Calculations with rVV10 in the unnamed plane-wave code yielded the change in volume per atom and substitution energy of 10 point defects in crystals that contain tellurium, which are listed below.

```
crystal      crystal structure                      defect  change in volume (%)  substitution energy (eV)
Sb2Te3                    R-3m  Pd-doped, cell of 35 atoms                 -2.34                     0.298
GeSb2Te2Se2                R3m  Zn-doped, cell of 28 atoms                 -1.42                    -0.140
Sb4Te3Se3                 C2/m  Si-doped, cell of 30 atoms                 -1.29                     0.811
BiSb5Te6Se3                 Cm  Zn-doped, cell of 30 atoms                 -1.09                     0.280
In3Te4                    R-3m  Al-doped, cell of 28 atoms                 -1.06                     0.029
WMo3Te8                  P-6m2  Se-doped, cell of 36 atoms                 -0.78                    -0.535
Zn3In2Te6                 P3m1  Ge-doped, cell of 33 atoms                 -0.46                     0.800
SbAs3Te6                P2_1/m   P-doped, cell of 40 atoms                 -0.28                     0.437
GeSb4Te7                 P-3m1  Pb-doped, cell of 48 atoms                 -0.13                    -0.309
WMo3Te4S4                 P3m1  Cl-doped, cell of 48 atoms                  0.50                     0.722
```

In the present data, the substitution energy gives no reliable indication of the change in volume per atom. The highest substitution energy in the table is that of Si-doped Sb4Te3Se3, at 0.811 eV, whereas Se-doped WMo3Te8, at -0.535 eV, has the lowest.

Only neutral defects are treated, and their energies are referenced to the pure elements, with which atoms are exchanged.